### Table of band gap and mean nearest-neighbour distance for films with (11-20) faces

We calculated the band gap and mean nearest-neighbour distance of 13 films with (11-20) faces with vdW-DF-cx, using SIESTA 5.4.2. The results are listed below.

```
crystal,crystal structure,film,band gap (eV),mean nearest-neighbour distance (Å)
KCaCO3F(11-20),P-6m2,7.7 Å,4.21,1.78
Cr2W3N5(11-20),–,"7 Å, Cr at the surface",0.00,2.09
W3Mo2N5(11-20),–,"7 Å, Mo at the surface",0.00,2.14
WN(11-20),–,"7 Å, W at the surface",0.00,2.14
Ta2W3N5(11-20),–,"7 Å, Ta at the surface",0.00,2.14
LiCl(11-20),wurtzite,11.8 Å,5.92,2.37
LiCrSeS(11-20),R3m,3.6 Å,0.00,2.37
LiAgCl2(11-20),R3m,8.0 Å,2.99,2.41
CuIr(11-20),R-3m,8.0 Å,0.00,2.56
CuAg(11-20),R-3m,4.1 Å,0.00,2.59
SrCd2SbP(11-20),P3m1,6.8 Å,0.48,2.77
GaInTe2(11-20),R-3m,4.3 Å,0.66,2.90
Li(11-20),R-3m,6.1 Å,0.00,3.01
```

Li(11-20) has the largest mean nearest-neighbour distance in the table, 3.01 Å, and KCaCO3F(11-20) has the smallest mean nearest-neighbour distance, 1.78 Å. In this table the band gap and the mean nearest-neighbour distance show no clear relation.